## Crystals of space group I4/mmm: maximum atomic spin moment and density of states near the Fermi level

Given below: maximum atomic spin moment and density of states near the Fermi level of 12 crystals of space group I4/mmm. All values were calculated with LDA, using VASP 6.6.1. All structures were first relaxed with r2SCAN.

| crystal | max. spin moment of an atom (μB) | DOS within 0.2 eV of the Fermi level (states/eV per atom) |
|---|---|---|
| ThMn2 | 2.5 | 1.69 |
| ThFe2 | 1.9 | 1.33 |
| Fe2NiPt5 | 3.0 | 1.22 |
| FeCo2Pd | 2.7 | 1.07 |
| Ba2Fe2Se2Br2O | 3.4 | 0.70 |
| In2CoF4 | 2.6 | 0.67 |
| Ti3Cu4 | 0.2 | 0.61 |
| Ba2Fe2Se2Cl2O | 3.4 | 0.56 |
| Ba2Fe2Se2OF2 | 3.3 | 0.54 |
| Ba2Fe2H2Se2O | 3.3 | 0.53 |
| Sc2Zn4FeGe2 | 2.0 | 0.53 |
| Sr2CrO4 | 1.6 | 0.39 |

There is no clear relation between the maximum atomic spin moment and the density of states near the Fermi level of these crystals. Mean maximum atomic spin moment: 3.3 μB for the 4 crystals that contain selenium, 2.1 μB for the rest.